Calculations with LDA, run in PySCF, provide the minimum direct gaps of the 15 crystals that contain aluminium in the table below. We use crystal structures that r2SCAN relaxed beforehand. The mean atomic mass in the table follows from the formula rather than from the calculations.

\begin{tabular}{lrrr}
\hline
crystal & structure & minimum direct gap (eV) & mean atomic mass (u) \\
\hline
Al2InBiP2 & Cm & 0.46 & 73.3 \\
AlInAs2 & R3m & 0.38 & 72.9 \\
AlAuS2 & P6\_3/mmc & 1.76 & 72.0 \\
Al3InAs4 & I-42m & 1.22 & 61.9 \\
Al2InSbP2 & Cm & 1.05 & 58.7 \\
SrAl2As2 & P6\_3/mmc & 0.50 & 58.3 \\
Al2InAsP2 & Cm & 1.65 & 50.9 \\
AlGaInP3 & P3m1 & 0.92 & 50.7 \\
AlAgS2 & P6\_3/mmc & 1.67 & 49.7 \\
AlCdS2Cl & P2/m & 1.36 & 47.8 \\
AlCdNO & Pmc2\_1 & 1.53 & 42.3 \\
Al2CuAgO4 & P-6m2 & 1.98 & 36.2 \\
ZnAlNO & Pmc2\_1 & 2.43 & 30.6 \\
AlN & wurtzite & 4.37 & 20.5 \\
AlGaB4N6 & Pm & 2.93 & 18.7 \\
\hline
\end{tabular}

As a rule, the mean atomic mass is lower where the minimum direct gap is larger. The tendency does not hold for AlAuS2 and AlGaInP3. Although AlAuS2 has a larger minimum direct gap (1.76 eV against 0.92 eV), its mean atomic mass is higher than that of AlGaInP3 (72.0 u against 50.7 u). If we average over the 4 crystals that contain nitrogen, we obtain a minimum direct gap of 2.81 eV. The remaining crystals give 1.18 eV.